Crystals that contain potassium compared by volume per atom and band gap

The table collects PBE results from ABINIT 10.8.3 for the volume per atom and band gap of 10 crystals that contain potassium.

```
crystal       structure  volume per atom (Å³)  band gap (eV)
KNbO3               R3m                  13.4            2.5
K2SnH6O6            R-3                  11.0            3.7
K2IBr            P4/mmm                  37.1            3.1
KNbS2          P6_3/mmc                  20.4            0.8
KLiPdBr4           Pmmm                  31.2            0.9
KCl            P6_3/mmc                  39.8            4.7
K2Be2BiAs         P-6m2                  26.7            0.2
K2Se       antifluorite                  38.7            2.1
KSbO3               R-3                  16.1            2.6
KLuS2              R-3m                  25.1            2.3
```

KCl has the largest volume per atom in the table (39.8 Å³), and K2SnH6O6 has the smallest volume per atom (11.0 Å³). Knowing the band gap of a crystal here says little about its volume per atom. Separating the 3 crystals that contain oxygen from the rest gives mean values of volume per atom of 13.5 Å³ and 31.3 Å³, respectively.